## Point defects in crystals that contain antimony: change in volume per atom, distance to the site's neighbours and maximum gap near the Fermi level

For this report, 17 point defects in crystals that contain antimony were studied. Their change in volume per atom, distance to the site's neighbours and maximum gap near the Fermi level, as calculated with r2SCAN+rVV10 in the unnamed plane-wave code, are shown in the table.

```
crystal,crystal structure,defect,change in volume (%),mean distance to neighbours (Å),max. gap near the Fermi level (eV)
SnSb2Te4,R-3m,"Ga-doped, cell of 28 atoms",-2.4,3.0392,0.26
GaAlSb2,I-42d,"Sn-doped, cell of 32 atoms",0.1,2.6355,0.91
Sb2Te2Se,R-3m,"Bi-doped, cell of 35 atoms",0.5,3.0465,0.23
Al8SbAs7,C2,"Zn-doped, cell of 32 atoms",-0.2,2.4817,1.46
Sb2S3,Pnma,"V-doped, cell of 40 atoms",-2.5,2.4725,0.55
GaSb,zinc blende,"B-doped, cell of 32 atoms",-2.7,2.3453,0.54
NaCdSb,Pnma,"Cu-doped, cell of 24 atoms",-3.0,2.7216,0.42
Sb2Te3,R-3m,"Au-doped, cell of 35 atoms",-2.4,2.9512,0.49
SnSb4Se7,P-3m1,"Ge-doped, cell of 48 atoms",-0.3,2.8854,0.22
Cs3K2AgSb2,R-3m,"Cd-doped, cell of 32 atoms",1.4,2.7144,1.39
GeSb2Te3S,R3m,"Bi-doped, cell of 28 atoms",2.3,2.9854,0.31
GeSb2Te4,R3m,"I-doped, cell of 28 atoms",1.2,3.1936,0.26
ScNiSb,half-Heusler,"Co-doped, cell of 48 atoms",0.0,2.5983,0.36
MgTiNi2Sb2,I-42d,"Co-doped, cell of 24 atoms",-0.1,2.5526,0.48
GaCdSbS,R3m,"Pb-doped, cell of 28 atoms",3.1,2.8343,0.30
K2Al2Sb2O7,P-3m1,"Si-doped, cell of 26 atoms",-1.3,1.6487,2.06
Bi3SbTe6,R3m,"Hf-doped, cell of 40 atoms",-0.3,2.9178,0.61
```

- As a rough trend, the distance to the site's neighbours is smaller for crystals whose maximum gap near the Fermi level is larger.
- Hf-doped Bi3SbTe6 and Co-doped ScNiSb go against this tendency. Hf-doped Bi3SbTe6 has the larger maximum gap near the Fermi level of the two (0.61 eV against 0.36 eV), but its distance to the site's neighbours (2.9178 Å) is larger than that of Co-doped ScNiSb (2.5983 Å).
- For the crystals that contain aluminium, 3 in total, the mean maximum gap near the Fermi level is 1.48 eV. For the rest it is 0.46 eV.
- Among these crystals, the maximum gap near the Fermi level is largest for Si-doped K2Al2Sb2O7 (2.06 eV) and smallest for Ge-doped SnSb4Se7 (0.22 eV).